Table of change in volume per atom and distance to the site's neighbours for point defects in crystals that contain copper

This table lists change in volume per atom and distance to the site's neighbours for 7 point defects in crystals that contain copper. All values were calculated with SOGGA in VASP.

| crystal | crystal structure | defect | change in volume (%) | mean distance to neighbours (Å) |
|---|---|---|---|---|
| GaCuHg2Te4 | I-4 | Mg-doped, cell of 40 atoms | 2.05 | 2.768 |
| CaCuO2 | P4/mmm | Ag-doped, cell of 32 atoms | 0.07 | 2.587 |
| CuInS2 | I-42d | 10% Cd | 2.61 | 2.513 |
| Cu | fcc | 1.85% Be | -0.41 | 2.479 |
| Cu2ZnSnSe4 | I-4 | B-doped, cell of 32 atoms | -4.81 | 2.110 |
| Cu2GeO4 | I4_1/amd | Ga-doped, cell of 28 atoms | -0.20 | 1.865 |
| CuCSN | R3m | 12.5% Co | -1.10 | 1.840 |

The change in volume per atom ranges from -4.81 % for B-doped Cu2ZnSnSe4 to 2.61 % for CuInS2 with 10% Cd. The distances to the site's neighbours mostly follow the changes in volume per atom. A crystal with a larger change in volume per atom usually has a larger distance to the site's neighbours. CuInS2 with 10% Cd and Mg-doped GaCuHg2Te4 run against this tendency. The change in volume per atom of CuInS2 with 10% Cd is larger, at 2.61 % against 2.05 %. Yet its distance to the site's neighbours is smaller, at 2.513 Å against 2.768 Å.